Calculated distance to the site's neighbours and change in volume per atom for point defects in crystals that contain iron

For 19 point defects in crystals that contain iron I computed the distance to the site's neighbours and change in volume per atom using PET-OMat-S as implemented in UPET 0.3.1. The values are collected below.

| crystal | crystal structure | defect | mean distance to neighbours (Å) | change in volume (%) |
|---|---|---|---|---|
| Sr2FeClO3 | P4/nmm | 8.33% N | 1.8050 | 0.082 |
| AlFeBi2O6 | R3 | Ru-doped, cell of 40 atoms | 2.0470 | 0.276 |
| AlFe2BiO6 | R3 | Sn-doped, cell of 40 atoms | 2.0992 | 1.610 |
| LiFeP | P4/nmm | Mn-doped, cell of 24 atoms | 2.2392 | 0.364 |
| FeSe3C | R-3c | Al-doped, cell of 30 atoms | 2.4231 | 1.891 |
| Fe2CoGe | F-43m | Ni-doped, cell of 32 atoms | 2.4739 | -0.304 |
| Fe2Ni | I4/mmm | 25% Cr, −2% biaxial strain in the (001) plane | 2.5105 | -0.550 |
| FeCo3Ni3Pt | P4mm | 16.7% Cu, −1.5% biaxial strain in the (001) plane | 2.5136 | 0.151 |
| FeCoB | Fmmm | Zn-doped, cell of 36 atoms | 2.5181 | 0.676 |
| FeCo | R-3m | Zn-doped, cell of 32 atoms | 2.5408 | 0.294 |
| Fe | bcc | Sc-doped, cell of 32 atoms | 2.5567 | 1.990 |
| Al2Fe3Si3 | P-1 | Ga-doped, cell of 32 atoms | 2.5857 | 0.915 |
| VFeBi | half-Heusler | Ta-doped, cell of 24 atoms | 2.5903 | 1.049 |
| Fe3Re | P6_3/mmc | 25% Cd | 2.6073 | 3.503 |
| Fe2NiPt | Cmmm | 25% Co | 2.6117 | 0.075 |
| GaFe6Bi | P-6m2 | Mn-doped, cell of 24 atoms | 2.6853 | 0.413 |
| FeNiPdPt | Pmmm | 25% Ga | 2.7048 | 0.607 |
| Al2Fe | I4/mmm | Zn-doped, cell of 27 atoms | 2.7402 | 0.011 |
| Zr2Fe | I4/mcm | 25% Mn | 2.7466 | 0.212 |

In this set the change in volume per atom does not follow the distance to the site's neighbours in any clear way. Fe3Re with 25% Cd and Fe2NiPt with 25% Co are almost equal in distance to the site's neighbours, at 2.6073 Å and 2.6117 Å. Their changes in volume per atom, 3.503 % and 0.075 %, are not.